# Formation energy and volume per atom for a set of crystals that contain aluminium

Calculations with MACE-MPA-0, carried out in MACE 0.3.16, provide the formation energy and volume per atom of the 13 crystals that contain aluminium listed in the table below.

```
crystal,structure,formation energy (eV/atom),volume per atom (Å³)
Al3CoRh,P3m1,-0.648,14.7
NaAlGe,half-Heusler,-0.022,21.7
BaAl4,I4/mmm,-0.241,23.7
ZnAl4CdO8,C2/m,-2.508,10.4
LuScAl2O6,I-42m,-3.327,9.7
ScAlGa2N4,Cmmm,-0.778,9.9
LuHfAlO5,Amm2,-3.470,13.2
TiAlO3,R3c,-2.983,9.6
GaAlP2,F-43m,-0.528,20.8
Y2Sc4Al3GaIn2N12,C2,-1.102,11.5
Zn3AlInO6,R3m,-1.961,12.0
AlGaIn6Te8,Amm2,-0.348,33.7
AlAg,P3m1,-0.042,16.9
```

The highest formation energy in the table belongs to NaAlGe, at −0.022 eV/atom, while the lowest is that of LuHfAlO5, at −3.470 eV/atom. On the whole, the volume per atom is larger where the formation energy is higher. The tendency does not hold for ScAlGa2N4 and LuHfAlO5. The formation energy is −0.778 eV/atom for ScAlGa2N4 and −3.470 eV/atom for LuHfAlO5, but the volume per atom of ScAlGa2N4, 9.9 Å³, is smaller than the 13.2 Å³ of LuHfAlO5. Separating the 5 crystals that contain oxygen from the remainder gives mean values of the formation energy of −2.850 eV/atom and −0.464 eV/atom, respectively.